Comparing crystals that contain cadmium by shear modulus, minimum optical phonon frequency, formation energy and maximum zone-centre phonon frequency without LO shift

For each of 8 crystals that contain cadmium, the table gives the shear modulus, minimum optical phonon frequency, formation energy and maximum zone-centre phonon frequency without LO shift, computed with PET-OMat-S using the UPET code.

\begin{tabular}{lrrrrr}
\hline
crystal & structure & shear modulus (GPa) & min. optical phonon at Γ (cm⁻¹) & formation energy (eV/atom) & max. phonon at Γ, no LO shift (cm⁻¹) \\
\hline
Be2Cd3S5 & R3m & 22 & 33 & -0.671 & 618.6 \\
Zn3Cd3TeSe3S2 & P31m & 20 & 42 & -0.621 & 278.9 \\
CdNiSb4 & P2\_1/c & 17 & 17 & -0.012 & 228.0 \\
Cd5HgTe5S & Cm & 13 & 22 & -0.421 & 227.4 \\
CdCuSe2 & R3m & 11 & 41 & -0.300 & 187.1 \\
Cd5Te4Se & R3m & 14 & 21 & -0.485 & 172.1 \\
K5Cd2As3 & I4/mmm & 12 & 38 & -0.250 & 155.2 \\
Cd2HgTe2Se & I-4m2 & 14 & 27 & -0.401 & 152.9 \\
\hline
\end{tabular}

No crystal in the table has a shear modulus above that of Be2Cd3S5, which comes to 22 GPa, and none falls below that of CdCuSe2, at 11 GPa. Where the shear modulus is higher, the maximum zone-centre phonon frequency without LO shift is usually higher as well. The comparison of Cd2HgTe2Se with CdCuSe2 goes against the trend. With 14 GPa to 11 GPa, Cd2HgTe2Se has the higher shear modulus, but with 152.9 cm⁻¹ to 187.1 cm⁻¹, its maximum zone-centre phonon frequency without LO shift is the lower of the two. If the table is split in two, the 3 crystals that contain sulfur average 18 GPa in shear modulus, while the remaining ones average 14 GPa.